## The distance to the site's neighbours and change in volume per atom of iron-doped crystals

Here are the distance to the site's neighbours and change in volume per atom I calculated for 12 iron-doped crystals, using MACE-MPA-0 as implemented in MACE.

| crystal | crystal structure | defect | mean distance to neighbours (Å) | change in volume (%) |
|---|---|---|---|---|
| InAuPd2Sn | P3m1 | Fe-doped, cell of 30 atoms | 2.8095 | -1.12 |
| AlAgRhRu | F-43m | Fe-doped, cell of 32 atoms | 2.6930 | -0.03 |
| Ga3In4As7 | R3m | Fe-doped, cell of 42 atoms | 2.4806 | -0.57 |
| CdS | zinc blende | Fe-doped, cell of 32 atoms | 2.3480 | -2.00 |
| GaP | zinc blende | Fe-doped, cell of 32 atoms | 2.2809 | -0.99 |
| TlNi2S2 | I4/mmm | Fe-doped, cell of 25 atoms | 2.2111 | 0.05 |
| TiH | rock salt | Fe-doped, cell of 32 atoms | 2.1558 | -2.03 |
| CoCO3 | R-3c | Fe-doped, cell of 40 atoms | 2.1331 | -0.10 |
| Mg2Zn3O5 | Cm | Fe-doped, cell of 30 atoms | 2.0422 | 0.56 |
| BaTiO3 | Pmm2 | Fe-doped, −3% biaxial strain in the (100) plane, cell of 40 atoms | 2.0347 | 0.22 |
| SiGeO4 | Cmmm | Fe-doped, cell of 24 atoms | 1.9482 | 2.76 |
| SiO2 | I-42d | Fe-doped, cell of 24 atoms | 1.8556 | 6.07 |

The largest distance to the site's neighbours belongs to Fe-doped InAuPd2Sn and the smallest distance to the site's neighbours belongs to Fe-doped SiO2, with values of 2.8095 Å and 1.8556 Å. The distance to the site's neighbours tends to move opposite to the change in volume per atom, in the sense that crystals whose change in volume per atom is larger mostly have a smaller distance to the site's neighbours. Not every pair fits, though. Fe-doped AlAgRhRu has a change in volume per atom of -0.03 % and Fe-doped TiH one of -2.03 %, so Fe-doped AlAgRhRu is the one with the larger change in volume per atom, and still its distance to the site's neighbours of 2.6930 Å is larger than the 2.1558 Å of Fe-doped TiH. Averaged over the 5 crystals that contain oxygen, the distance to the site's neighbours is 2.0028 Å, compared with 2.4256 Å for the rest.